Collected below are the lattice parameter a and density of 7 crystals of space group R-3m that contain sulfur, obtained from AM05 calculations carried out with SIESTA 5.4.2. Strictly speaking, the mean atomic mass is not an outcome of the calculations but a consequence of the composition given by the formula.

```
crystal    a (Å)  mean atomic mass (u)  density (g/cm³)
Rh3Pb2S2  5.7126                112.46             9.93
Ni3Pb2S2  5.5509                 93.51             8.92
Pb2SeS    4.2841                131.36             7.87
Sn2SeS    4.1774                 87.11             5.62
KYS2      4.0135                 48.03             3.13
Ge2SeS    3.8980                 64.07             5.09
ZnPbS2    3.8469                 84.17             6.75
```

No crystal in the table exceeds Rh3Pb2S2 in lattice parameter a (5.7126 Å), and none falls below ZnPbS2 (3.8469 Å). Where the lattice parameter a is larger, the mean atomic mass is usually higher too. The tendency is not without exceptions. Thus KYS2 has a larger lattice parameter a than ZnPbS2 (4.0135 Å against 3.8469 Å), yet its mean atomic mass is lower: 48.03 u compared with 84.17 u. The series Ge2SeS 3.8980 Å, Sn2SeS 4.1774 Å, Pb2SeS 4.2841 Å descends one group of the periodic table, and the lattice parameter a increases steadily along it.